# Calculated density, formation energy and mean nearest-neighbour distance for crystals of space group C2/m

For 14 crystals of space group C2/m, I calculated density, formation energy and mean nearest-neighbour distance with SevenNet-0 in SevenNet 0.13.0, and the table collects them. Mean atomic masses are taken from the formulas rather than calculated.

| crystal | density (g/cm³) | formation energy (eV/atom) | mean nearest-neighbour distance (Å) | mean atomic mass (u) |
|---|---|---|---|---|
| KSrFe4As4 | 5.642 | −0.445 | 2.519 | 65 |
| MgZnGeSe4 | 4.561 | −0.491 | 2.455 | 68 |
| Ga4Ni3 | 7.438 | −0.345 | 2.416 | 65 |
| YSc2In2N5 | 6.209 | −1.007 | 2.300 | 48 |
| YSc2N3 | 4.826 | −1.842 | 2.282 | 37 |
| ZrTaAlC3 | 8.048 | −0.440 | 2.220 | 56 |
| TaNb3V2C6 | 8.236 | −0.485 | 2.153 | 53 |
| Ga2InN3 | 7.331 | 0.066 | 2.141 | 49 |
| Mg5Zn2O7 | 4.418 | −2.339 | 2.118 | 26 |
| ZrO2 | 4.426 | −3.330 | 2.031 | 41 |
| Al4GaN5 | 4.814 | −1.057 | 2.009 | 25 |
| Li2AlGaO4 | 4.144 | −2.372 | 1.996 | 22 |
| LuTaO4 | 7.772 | −3.301 | 1.974 | 70 |
| TaAlO4 | 6.220 | −2.978 | 1.881 | 45 |

By and large, the mean nearest-neighbour distance is larger for crystals whose formation energy is higher. An exception shows up with Ga2InN3, whose formation energy of 0.066 eV/atom is higher than that of MgZnGeSe4 (−0.491 eV/atom). Its mean nearest-neighbour distance, 2.141 Å, is nonetheless smaller than the 2.455 Å of MgZnGeSe4. For TaAlO4 the mean nearest-neighbour distance is 1.881 Å, the smallest in the set, whereas KSrFe4As4 reaches 2.519 Å, the largest.